**Effective hole masses of crystals that contain tungsten**

Calculations with r2SCAN+rVV10 in VASP 6.6.1 were performed for 10 crystals that contain tungsten, and the resulting effective hole masses are collected in the table below. It should be noted that the mean atomic mass is taken from the formula rather than from the calculations.

```
crystal,mean atomic mass (u),hole mass (mₑ)
WMoTe4 (Cm),131.7,1.362
W2MoTe6 (P3m1),136.6,1.307
W3Te4S2 (P1),125.1,1.106
W2Mo2TeSe7 (Cm),103.3,0.975
WMo3TeSe3S4 (Pm),80.4,0.940
WMo3Se8 (Pmm2),92.0,0.912
W2Te2SeS (P3m1),122.3,0.902
WMo3S8 (Pmm2),60.7,0.728
W2MoS6 (P3m1),72.9,0.698
Ag2WSe4 (I-42m),102.2,0.686
```

In this set, the effective hole mass is largest for WMoTe4 and smallest for Ag2WSe4, with values of 1.362 mₑ and 0.686 mₑ. Crystals with a higher mean atomic mass mostly have a larger effective hole mass as well. An exception is found in W2Te2SeS and WMo3TeSe3S4: W2Te2SeS has the higher mean atomic mass of the two (122.3 u against 80.4 u), yet its effective hole mass is smaller than that of WMo3TeSe3S4 (0.902 mₑ against 0.940 mₑ).

No statement on whether all of these crystals can be made follows from calculations of this kind, and some of them exist only on paper.